### Fermi velocity and density of states near the Fermi level for a set of crystals that contain aluminium

For 13 crystals that contain aluminium, the Fermi velocity and density of states near the Fermi level were calculated with revPBE, using Quantum ESPRESSO 7.5, and the results are collected in the following table. No calculation is needed for the mean atomic mass, which is determined by the formula of each crystal.

```json
[
  {"crystal": "AlPt3 (Cu3Au type)", "mean Fermi velocity (×10⁵ m/s)": 3.698, "mean atomic mass (u)": 153.1, "DOS within 0.2 eV of the Fermi level (states/eV per atom)": 0.71},
  {"crystal": "TaAl (R-3m)", "mean Fermi velocity (×10⁵ m/s)": 4.686, "mean atomic mass (u)": 104.0, "DOS within 0.2 eV of the Fermi level (states/eV per atom)": 0.63},
  {"crystal": "Zr3Al (Cu3Au type)", "mean Fermi velocity (×10⁵ m/s)": 3.126, "mean atomic mass (u)": 75.2, "DOS within 0.2 eV of the Fermi level (states/eV per atom)": 0.77},
  {"crystal": "AlPd (CsCl type)", "mean Fermi velocity (×10⁵ m/s)": 9.852, "mean atomic mass (u)": 66.7, "DOS within 0.2 eV of the Fermi level (states/eV per atom)": 0.32},
  {"crystal": "Zn2AlPd (F-43m)", "mean Fermi velocity (×10⁵ m/s)": 12.620, "mean atomic mass (u)": 66.0, "DOS within 0.2 eV of the Fermi level (states/eV per atom)": 0.21},
  {"crystal": "AlRu (CsCl type)", "mean Fermi velocity (×10⁵ m/s)": 5.302, "mean atomic mass (u)": 64.0, "DOS within 0.2 eV of the Fermi level (states/eV per atom)": 0.84},
  {"crystal": "AlMo (R-3m)", "mean Fermi velocity (×10⁵ m/s)": 5.693, "mean atomic mass (u)": 61.5, "DOS within 0.2 eV of the Fermi level (states/eV per atom)": 0.65},
  {"crystal": "NbAl (R-3m)", "mean Fermi velocity (×10⁵ m/s)": 4.619, "mean atomic mass (u)": 59.9, "DOS within 0.2 eV of the Fermi level (states/eV per atom)": 0.73},
  {"crystal": "NbAl2 (P6/mmm)", "mean Fermi velocity (×10⁵ m/s)": 4.035, "mean atomic mass (u)": 49.0, "DOS within 0.2 eV of the Fermi level (states/eV per atom)": 0.61},
  {"crystal": "Mg2AlPd (F-43m)", "mean Fermi velocity (×10⁵ m/s)": 10.351, "mean atomic mass (u)": 45.5, "DOS within 0.2 eV of the Fermi level (states/eV per atom)": 0.26},
  {"crystal": "AlNi (CsCl type)", "mean Fermi velocity (×10⁵ m/s)": 7.103, "mean atomic mass (u)": 42.8, "DOS within 0.2 eV of the Fermi level (states/eV per atom)": 0.44},
  {"crystal": "TiAl (R-3m)", "mean Fermi velocity (×10⁵ m/s)": 2.802, "mean atomic mass (u)": 37.4, "DOS within 0.2 eV of the Fermi level (states/eV per atom)": 1.14},
  {"crystal": "Li2AlPd (F-43m)", "mean Fermi velocity (×10⁵ m/s)": 8.393, "mean atomic mass (u)": 36.8, "DOS within 0.2 eV of the Fermi level (states/eV per atom)": 0.38}
]
```

The Fermi velocity and the density of states near the Fermi level are seen to move in opposite directions in most cases, so that crystals with a higher Fermi velocity tend to show a lower density of states near the Fermi level. An exception to this is found in AlRu and AlPt3. The Fermi velocity of AlRu is higher (5.302 ×10⁵ m/s against 3.698 ×10⁵ m/s), yet its density of states near the Fermi level is higher, at 0.84 states/eV per atom compared with 0.71 states/eV per atom. For the 4 crystals that contain palladium, the density of states near the Fermi level averages 0.29 states/eV per atom. The remaining crystals average 0.72 states/eV per atom. The density of states near the Fermi level ranges from 0.21 states/eV per atom for Zn2AlPd to 1.14 states/eV per atom for TiAl.